Let's start with the table. It holds the band gap and transverse speed of sound of 6 crystals with the rock-salt structure that contain tellurium, all computed with LDA in SIESTA 5.4.2.

```json
[
  {"crystal": "MgTe", "band gap (eV)": 0.34, "transverse speed of sound (km/s)": 2.6},
  {"crystal": "ZnTe", "band gap (eV)": 0.00, "transverse speed of sound (km/s)": 2.0},
  {"crystal": "CaTe", "band gap (eV)": 1.43, "transverse speed of sound (km/s)": 2.5},
  {"crystal": "HgTe", "band gap (eV)": 0.00, "transverse speed of sound (km/s)": 1.5},
  {"crystal": "SnTe", "band gap (eV)": 0.00, "transverse speed of sound (km/s)": 2.2},
  {"crystal": "GeTe", "band gap (eV)": 0.18, "transverse speed of sound (km/s)": 2.7}
]
```

As a rough pattern, crystals with a larger band gap also tend to have a higher transverse speed of sound, though not every pair follows it. CaTe and GeTe go against the trend. CaTe has the larger band gap of the two (1.43 eV versus 0.18 eV), but its transverse speed of sound of 2.5 km/s is lower than the 2.7 km/s we get for GeTe.

Calculated with LDA, band gaps tend to be smaller than what is measured.